Crystals of space group Pm: calculated longitudinal speed of sound, density, bulk modulus and Poisson's ratio

For 7 crystals of space group Pm we calculated the longitudinal speed of sound, density, bulk modulus and Poisson's ratio with PET-MAD-S 1.6, using UPET 0.3.1, and the results are collected in the table below.

```
crystal      longitudinal speed of sound (km/s)  density (g/cm³)  bulk modulus (GPa)  Poisson's ratio
Cu3AgSb4S8                                 3.73              5.0               40.92           0.2779
AlIn5As4P2                                 4.43              5.0               60.63           0.2957
Y2GaBP4                                    6.26              3.9               84.82           0.2467
Pd3PtGe4                                   4.31             10.3              123.10           0.3190
HfTi7Si8                                   7.21              5.1              138.03           0.2214
Ti2PtMoSi4                                 5.72              7.0              154.38           0.3404
Hf2Ti3Mo3N8                                6.89              9.0              270.46           0.3097
```

On the whole, crystals with a higher Poisson's ratio also tend to have a higher density, although the trend is not without exceptions. Cu3AgSb4S8 and HfTi7Si8 run against this tendency. Although the Poisson's ratio of Cu3AgSb4S8 is higher, 0.2779 as against 0.2214, its density (5.0 g/cm³) is lower than that of HfTi7Si8 (5.1 g/cm³). At one end of the range sits Pd3PtGe4, whose density is 10.3 g/cm³, and at the other end sits Y2GaBP4, with 3.9 g/cm³.